I calculated the mean nearest-neighbour distance and formation energy of 7 crystals of three elements with PBEsol, using VASP, and the table lists the results. I did not calculate the mean atomic mass: it follows from the formula alone.

| crystal | mean nearest-neighbour distance (Å) | formation energy (eV/atom) | mean atomic mass (u) |
|---|---|---|---|
| TlAgSe2 (R-3m) | 2.776 | -0.146 | 117.5 |
| Ga3InSb4 (Pm-3m) | 2.897 | 0.044 | 101.4 |
| Ag3ClF2 (I4/mmm) | 2.315 | -0.712 | 66.2 |
| CoCuSi2 (Pmc2_1) | 2.278 | -0.330 | 44.7 |
| HfTi5N6 (P-6m2) | 2.125 | -1.842 | 41.8 |
| CaSc2Si2 (P4mm) | 2.671 | -0.246 | 37.2 |
| Mg3CdF8 (Amm2) | 2.003 | -3.185 | 28.1 |

I find the largest mean nearest-neighbour distance for Ga3InSb4 and the smallest for Mg3CdF8, at 2.897 Å and 2.003 Å respectively. I see a general tendency for the mean nearest-neighbour distance to be larger in crystals whose formation energy is higher. The tendency does not hold for CoCuSi2 and Ag3ClF2: with -0.330 eV/atom the formation energy of CoCuSi2 is higher than the -0.712 eV/atom of Ag3ClF2, while the mean nearest-neighbour distance of CoCuSi2, 2.278 Å, is smaller than that of Ag3ClF2, 2.315 Å.